Lattice parameter c, volume per atom and density of crystals of space group P31m that contain oxygen

For 8 crystals of space group P31m that contain oxygen, I computed the lattice parameter c, volume per atom and density with GPAW at the PBE level, and the results are collected in the following table.

```
crystal     c (Å)  volume per atom (Å³)  density (g/cm³)
Na2TeO     5.1620                24.098              3.3
K6SO5      5.2447                20.810              2.3
Na2SeO     4.9522                20.171              2.9
Na2SO      4.8392                17.994              2.2
Lu2Y3AlO9  6.0396                13.210              6.6
LuY3Al2O9  6.4131                12.898              5.5
MgZn5O6    5.2766                12.311              5.0
Mg5ZnO6    5.1699                12.233              3.2
```

Where one crystal has a larger lattice parameter c than another, its density is in most cases higher too. The tendency does not hold for K6SO5 and Na2TeO. The lattice parameter c is 5.2447 Å for K6SO5 and 5.1620 Å for Na2TeO, so it is larger for K6SO5, whereas the density of K6SO5 (2.3 g/cm³) is lower than that of Na2TeO (3.3 g/cm³). With a lattice parameter c of 5.2447 Å, K6SO5 is close to MgZn5O6 at 5.2766 Å. Their densities, 2.3 g/cm³ and 5.0 g/cm³, are clearly different.